The table below lists the mean nearest-neighbour distance, Debye temperature, longitudinal speed of sound and estimated Vickers hardness of 15 crystals that contain gallium, calculated with MACE-MPA-0 in MACE.

```
crystal             mean nearest-neighbour distance (Å)  elastic Debye temperature (K)  longitudinal speed of sound (km/s)  estimated Vickers hardness (GPa)
AlGa4InN6 (Cm)                                     1.95                            580                                6.98                              14.2
AlGa2P2N (P3m1)                                    2.18                            452                                6.46                               7.3
Ga2AsP (R3m)                                       2.41                            349                                5.29                               6.1
Al2Ga2SbP3 (Pm)                                    2.42                            375                                5.87                               5.8
Ga6Sb2AsP3 (Pm)                                    2.44                            303                                4.72                               5.0
Ga3SbP2 (P3m1)                                     2.42                            306                                4.83                               4.9
Al2Ga3As3N2 (R3m)                                  2.19                            326                                5.11                               4.7
AlGa3SbAs3 (P3m1)                                  2.51                            272                                4.43                               4.2
Ga3InAs4 (Cm)                                      2.51                            259                                4.22                               4.0
Al2Ga3Sb2As3 (R3m)                                 2.52                            264                                4.39                               3.9
GaIn2As3 (Cm)                                      2.58                            238                                4.07                               3.7
Ga3InSb4 (P-43m)                                   2.72                            218                                3.81                               3.5
AlGa3In2Sb6 (P31m)                                 2.71                            220                                3.85                               3.5
GaInSb2 (P3m1)                                     2.74                            208                                3.69                               3.3
GaIn3Sb4 (Cm)                                      2.78                            195                                3.55                               3.0
```

Longitudinal speed of sound ranges from 3.55 km/s for GaIn3Sb4 up to 6.98 km/s for AlGa4InN6. In this set, the order by Debye temperature follows the order by longitudinal speed of sound exactly. The 3 crystals that contain nitrogen have a mean longitudinal speed of sound of 6.18 km/s. The others average 4.39 km/s.

Calculations of this kind do not show whether all of these crystals can be made, and some exist only on paper.